Listed are 14 films with (10-10) faces with their density of states near the Fermi level and work function, all computed at the PBE level in SIESTA. The structures used here are those relaxed with PBEsol.

\begin{tabular}{lrrrr}
\hline
crystal & crystal structure & film & DOS within 0.2 eV of the Fermi level (states/eV per atom) & work function (eV) \\
\hline
CaCdPb(10-10) & P-62m & 13.3 Å & 0.38 & 2.66 \\
ZrN(10-10) & NiAs type & 5.5 Å & 0.39 & 2.74 \\
Zr3C2N(10-10) & P-31m & 14.6 Å & 0.41 & 2.40 \\
Hf3CN2(10-10) & P6\_322 & 14.2 Å & 0.42 & 3.23 \\
Al3CoNi2(10-10) & P-3m1 & 10.5 Å & 0.64 & 4.22 \\
Ta3Nb3P2C4(10-10) & – & 8 Å, P at the surface & 0.67 & 4.77 \\
Hf2S(10-10) & P6\_3/mmc & 11.6 Å & 0.70 & 3.43 \\
Ta3Nb3Si2C4(10-10) & – & 8 Å, Si at the surface & 0.75 & 4.85 \\
NbCu(10-10) & NiAs type & 10.3 Å & 0.77 & 4.55 \\
ZrHfC2(10-10) & R-3m & 4.7 Å & 0.86 & 3.49 \\
W2Mo(10-10) & CdI2 type & 7.7 Å & 0.89 & 3.91 \\
LaZnNi(10-10) & P-62m & 6.2 Å & 0.94 & 2.08 \\
ZrRu2(10-10) & P6\_3/mmc & 8.9 Å & 1.42 & 3.38 \\
Zr3Ti(10-10) & – & 11 Å, Ti at the surface & 1.49 & 3.35 \\
\hline
\end{tabular}

The density of states near the Fermi level ranges from 0.38 states/eV per atom for CaCdPb(10-10) to 1.49 states/eV per atom for Zr3Ti(10-10). No clear link between density of states near the Fermi level and work function appears here. Crystals that contain nitrogen (3 in the table) average 0.41 states/eV per atom in density of states near the Fermi level, the remaining ones 0.86 states/eV per atom.